Computed values of mean nearest-neighbour distance, band gap and electron affinity across films with (11-20) faces

Calculations with r2SCAN in VASP 6.6.1 were carried out for 6 films with (11-20) faces. The table gives the resulting mean nearest-neighbour distance, band gap and electron affinity.

| crystal | crystal structure | film | mean nearest-neighbour distance (Å) | band gap (eV) | electron affinity (eV) |
|---|---|---|---|---|---|
| Al3Ga2As5(11-20) | R3m | 6.0 Å | 2.437 | 0.61 | 4.9 |
| AlGa2As3(11-20) | P3m1 | 10.0 Å | 2.437 | 1.09 | 4.2 |
| AlIn2SbAs2(11-20) | P3m1 | 8.6 Å | 2.583 | 1.23 | 3.9 |
| Tl3AsSe3(11-20) | R3m | 9.8 Å | 2.683 | 1.49 | 3.3 |
| HgSe(11-20) | wurtzite | 4.4 Å | 2.560 | 1.67 | 4.0 |
| MgCdS2(11-20) | P3m1 | 4.1 Å | 2.393 | 3.40 | 3.3 |

There is a general tendency for the electron affinity to be smaller in crystals with a larger band gap. Not every pair follows the trend, however. HgSe(11-20) has a larger band gap than AlIn2SbAs2(11-20), with 1.67 eV compared with 1.23 eV, but its electron affinity of 4.0 eV is larger than the 3.9 eV of AlIn2SbAs2(11-20). Among the crystals in the table, 3 contain aluminium. Their mean band gap is 0.98 eV, while that of the rest is 2.19 eV. At the two ends of the range in band gap are Al3Ga2As5(11-20), with 0.61 eV, and MgCdS2(11-20), with 3.40 eV.